Using PBEsol as implemented in VASP, the lattice parameter a and formation energy were calculated for 8 crystals of space group P6/mmm that contain ruthenium. The results are shown below. The mean atomic mass in the table is simply derived from the formula of each crystal.

```
crystal      a (Å)  mean atomic mass (u)  formation energy (eV/atom)
YAl2Ru3       5.39                  74.3                      -0.338
SrTiRu6Si4    5.46                  71.2                      -0.329
SrHfRu6Si4    5.48                  82.1                      -0.442
SrZrRu6Si4    5.49                  74.8                      -0.464
SmRu3Si2      5.56                  85.0                      -0.575
LaRu3Si2      5.61                  83.0                      -0.649
LaGdRu6Sn4    5.70                 114.8                      -0.131
La2Pt3Ru3B4   5.70                 100.8                      -0.524
```

Crystals with a larger lattice parameter a mostly have a higher mean atomic mass as well. Check SrTiRu6Si4 and YAl2Ru3 for yourself. SrTiRu6Si4 has the larger lattice parameter a (5.46 Å, against 5.39 Å for YAl2Ru3), yet its mean atomic mass (71.2 u) is lower than that of YAl2Ru3 (74.3 u). When one element is replaced by the one below it, the lattice parameter a does not always change the same way (SrTiRu6Si4 5.46 Å, SrZrRu6Si4 5.49 Å, SrHfRu6Si4 5.48 Å). The 3 crystals that contain lanthanum have a mean lattice parameter a of 5.67 Å. The others have a mean of 5.48 Å.